**Crystals of space group R3m: mean nearest-neighbour distance, band gap, effective hole mass and effective electron mass**

For 11 crystals of space group R3m, mean nearest-neighbour distance, band gap, effective hole mass and effective electron mass were calculated with PBE+D3(BJ), using SIESTA 5.4.2. The results are tabulated below. Calculated with PBE+D3(BJ), band gaps usually come out smaller than in experiment.

```
crystal      mean nearest-neighbour distance (Å)  band gap (eV)  hole mass (mₑ)  electron mass (mₑ)
AlGa4As5                                    2.48           0.58             0.1                0.04
Al2In3As3P2                                 2.51           0.56             0.1                0.06
In2SeS                                      2.62           0.41             0.1                0.09
InBSbP                                      2.20           0.57             0.2                0.33
Al4In3As4P3                                 2.49           0.96             0.3                0.09
Al2AsP                                      2.40           1.38             0.3                0.32
Ga2SeS                                      2.43           1.09             0.3                0.14
LuTlPI                                      2.87           1.59             0.5                0.58
Mg4CdSe5                                    2.59           1.82             0.5                0.17
GaAlN2                                      1.91           2.72             0.5                0.22
ZnSiN2                                      1.79           0.74             0.6                0.22
```

GaAlN2 has the largest band gap, 2.72 eV. In2SeS has the smallest, 0.41 eV. Crystals with a larger effective hole mass mostly have a larger band gap as well. The tendency does not hold for ZnSiN2 and Al2AsP. Despite a larger effective hole mass (0.6 mₑ against 0.3 mₑ), ZnSiN2 has a smaller band gap, 0.74 eV against 1.38 eV.